We calculated the band gaps of 12 crystals that contain tellurium with GLLB-SC, running the calculations in GPAW. The table gathers the results. The structures used here were relaxed beforehand with LDA, another method. Unlike the other values, the mean atomic mass is simply worked out from the formula of each crystal.

| crystal | structure | band gap (eV) | mean atomic mass (u) |
|---|---|---|---|
| SbAs5Te5Se4 | Cm | 0.15 | 96.7 |
| Bi4Sb4Te10SeS | P1 | 0.41 | 135.5 |
| Pb3TeSe2 | C2/m | 0.69 | 151.2 |
| Pb2TeSe | R-3m | 0.91 | 155.2 |
| Cd3HgTe3S | R3m | 0.94 | 119.1 |
| PbTe | rock salt | 1.23 | 167.4 |
| Mg5CdTe6 | C2 | 1.34 | 83.3 |
| ZnIn2Te4 | I-4 | 1.70 | 115.1 |
| BeTe | zinc blende | 2.98 | 68.3 |
| Rb2TeCl6 | Fm-3m | 3.59 | 56.8 |
| K2Te | P6_3/mmc | 4.17 | 68.6 |
| Ba2CaTeO6 | I4/m | 6.31 | 53.8 |

For band gap, the table runs from 0.15 eV for SbAs5Te5Se4 up to 6.31 eV for Ba2CaTeO6. As a rough rule, crystals with a higher mean atomic mass tend to have a smaller band gap.

Not every pair follows this rule. PbTe has a higher mean atomic mass than SbAs5Te5Se4 (167.4 u against 96.7 u), yet its band gap is larger: 1.23 eV against 0.15 eV. Group the crystals by whether they contain selenium. The 4 that do have a mean band gap of 0.54 eV, the others one of 2.78 eV.